The table below lists the mean nearest-neighbour distance, surface energy and density of states near the Fermi level of 13 films that contain yttrium, as calculated with PBEsol in VASP 6.6.1.

| crystal | crystal structure | film | mean nearest-neighbour distance (Å) | surface energy (J/m²) | DOS within 0.2 eV of the Fermi level (states/eV per atom) |
|---|---|---|---|---|---|
| YSc2N3(10-10) | P-3m1 | 8.5 Å | 2.093 | 3.137 | 0.356 |
| Y2Pd2Pb(100) | P4/mbm | 11.6 Å | 2.829 | 1.295 | 0.532 |
| Y3Si2I(11-20) | P-3m1 | 8.3 Å | 2.804 | 1.200 | 0.522 |
| YAl3(0001) | P6_3/mmc | 4.6 Å | 2.752 | 1.274 | 0.389 |
| YTaSi2(010) | Pmc2_1 | 15.9 Å | 2.567 | 1.738 | 0.488 |
| LuYAgOs(110) | F-43m | 4.8 Å | 2.734 | 1.264 | 0.585 |
| YNi2P2(100) | I4/mmm | 7.7 Å | 2.320 | 1.750 | 0.515 |
| YMg2(10-10) | P6_3/mmc | 5.2 Å | 3.059 | 0.953 | 1.335 |
| YHg(110) | CsCl type | 13.0 Å | 3.130 | 1.018 | 1.048 |
| YZnPt(110) | I4mm | 5.0 Å | 2.638 | 0.960 | 0.755 |
| YNi(010) | Pnma | 8.2 Å | 2.545 | 1.446 | 0.756 |
| LuYInNi2(010) | Amm2 | 7.7 Å | 2.561 | 1.540 | 0.784 |
| LuYMgAl(110) | F-43m | 10.2 Å | 3.080 | 1.219 | 0.877 |

Of all the entries, YHg(110) shows the largest mean nearest-neighbour distance (3.130 Å) and YSc2N3(10-10) the smallest (2.093 Å). As a rule, those crystals whose mean nearest-neighbour distance is larger have a surface energy that is lower. An exception is Y2Pd2Pb(100) compared with YZnPt(110). Its mean nearest-neighbour distance is larger: 2.829 Å versus 2.638 Å. Its surface energy is higher: 1.295 J/m² versus 0.960 J/m².